## Survey of band gap, volume per atom and formation energy across crystals of space group I-42m

For 9 crystals of space group I-42m, the band gap, volume per atom and formation energy were calculated with PBE using the unnamed code, and the results are collected in the table below. The mean atomic mass listed here requires no calculation beyond averaging the atomic masses in the formula.

| crystal | mean atomic mass (u) | band gap (eV) | volume per atom (Å³) | formation energy (eV/atom) |
|---|---|---|---|---|
| SrTi2SnO6 | 39.8 | 1.311 | 12.197 | -2.6663 |
| AlFe6PN2 | 42.1 | 0.000 | 10.151 | -0.2585 |
| SrCaRu2O6 | 42.6 | 0.000 | 12.045 | -1.7699 |
| Zr3SnO8 | 43.4 | 3.663 | 11.674 | -2.9121 |
| SrTi2PbO6 | 48.7 | 1.946 | 12.335 | -2.7075 |
| SrZr2PbO6 | 57.3 | 3.372 | 14.299 | -2.8677 |
| SrHf2PbO6 | 74.8 | 3.441 | 14.124 | -2.9103 |
| In4Sb3As | 112.4 | 0.000 | 27.103 | 0.0170 |
| Zr3HfIn6Au6 | 145.2 | 0.000 | 20.472 | -0.3266 |

In the series SrTi2PbO6 1.946 eV, SrZr2PbO6 3.372 eV, SrHf2PbO6 3.441 eV, where one element is swapped for the next one down its group, every step brings a rise in the band gap. Taken as a whole, the table suggests that a smaller band gap usually accompanies a higher formation energy.